# Computed surface energy and density of states near the Fermi level of selected films with (11-20) faces

The table below lists the surface energy and density of states near the Fermi level of 8 films with (11-20) faces, as calculated with PBEsol in FLEUR MaX-R8.1.

```
crystal      crystal structure    film  surface energy (J/m²)  DOS within 0.2 eV of the Fermi level (states/eV per atom)
S(11-20)                 Pm-3m   8.9 Å                  0.384                                                       0.49
Ag2F(11-20)          CdI2 type   5.9 Å                  0.812                                                       0.14
AlAg(11-20)            WC type  10.2 Å                  1.066                                                       0.28
WN(11-20)              WC type   8.5 Å                  2.011                                                       0.53
Ti(11-20)                  hcp   4.3 Å                  2.071                                                       1.85
PtRh(11-20)               R-3m   9.5 Å                  2.543                                                       1.79
RuMo(11-20)            WC type   8.2 Å                  2.967                                                       0.97
NbN(11-20)             WC type   8.8 Å                  3.221                                                       0.56
```

A tendency can be seen for the surface energy to be higher in those crystals whose density of states near the Fermi level is higher. One departure from this pattern concerns Ti(11-20) and NbN(11-20). The density of states near the Fermi level of Ti(11-20) is higher (1.85 states/eV per atom against 0.56 states/eV per atom), while its surface energy is lower (2.071 J/m² against 3.221 J/m²). At the upper end of the surface energy values stands NbN(11-20), with 3.221 J/m². At the lower end stands S(11-20), with 0.384 J/m².